**Results of a calculation of mean nearest-neighbour distance and surface energy for films that contain antimony**

The following table gives calculated values of mean nearest-neighbour distance and surface energy for 9 films that contain antimony. The calculations were carried out in SevenNet at the SevenNet-l3i5 level.

```
crystal           crystal structure    film  mean nearest-neighbour distance (Å)  surface energy (J/m²)
CoSbS(100)                   Pmn2_1   8.9 Å                                 2.27                   0.88
Ga2In2SbAs3(010)                 Cm  10.6 Å                                 2.56                   0.36
Ga5BiSb4(11-20)                 R3m   6.6 Å                                 2.65                   0.34
Ga4InSb5(11-20)                 R3m   4.5 Å                                 2.67                   0.33
GaInSb2(11-20)                 P3m1   4.4 Å                                 2.70                   0.29
In3Sb2As(11-20)                P3m1   4.5 Å                                 2.76                   0.28
KAg2SbTe4(100)                I-42m  11.0 Å                                 2.85                   0.08
InSb(110)               zinc blende   9.4 Å                                 2.86                   0.27
K2BiSbTe4(010)                 C2/m   8.9 Å                                 3.05                   0.16
```

The surface energy of CoSbS(100), 0.88 J/m², is the highest in the set, whereas that of KAg2SbTe4(100), 0.08 J/m², is the lowest. Crystals with a higher surface energy tend to have a smaller mean nearest-neighbour distance, although the trend is not strict. One pair that departs from this trend is InSb(110) and KAg2SbTe4(100). Although the surface energy of InSb(110) is higher (0.27 J/m² compared with 0.08 J/m²), its mean nearest-neighbour distance of 2.86 Å is larger than the 2.85 Å found for KAg2SbTe4(100).